Table of electron mean free path at 300 K and elastic constant C13 for crystals of three elements

This table covers 6 crystals of three elements. Its columns give the electron mean free path at 300 K and elastic constant C13. The numbers come from PBEsol calculations run in the unnamed code.

| crystal | electron mean free path at 300 K (nm) | C13 (GPa) |
|---|---|---|
| TaNb2W5 (I4/mmm) | 22.77 | 183 |
| Ta2Nb4C3 (P-3m1) | 11.28 | 134 |
| Ta2Al3Pt (P6_3/mmc) | 14.17 | 122 |
| NiAgSn2 (P-3m1) | 12.85 | 72 |
| Lu3Sb2S (P-3m1) | 7.83 | 60 |
| TiTaSi2 (P4/mmm) | 2.69 | 44 |

The electron mean free path at 300 K and the elastic constant C13 tend to move together. Where the electron mean free path at 300 K is longer, the elastic constant C13 is usually higher too. A few crystals may not follow this. Be careful with this trend. For Ta2Al3Pt, the electron mean free path at 300 K is 14.17 nm and the elastic constant C13 is 122 GPa. For Ta2Nb4C3, the electron mean free path at 300 K is 11.28 nm and the elastic constant C13 is 134 GPa. Here the longer electron mean free path at 300 K comes with an elastic constant C13 that is lower. Which crystal has the highest elastic constant C13? The answer is TaNb2W5, with 183 GPa. The lowest elastic constant C13 is found for TiTaSi2, with 44 GPa.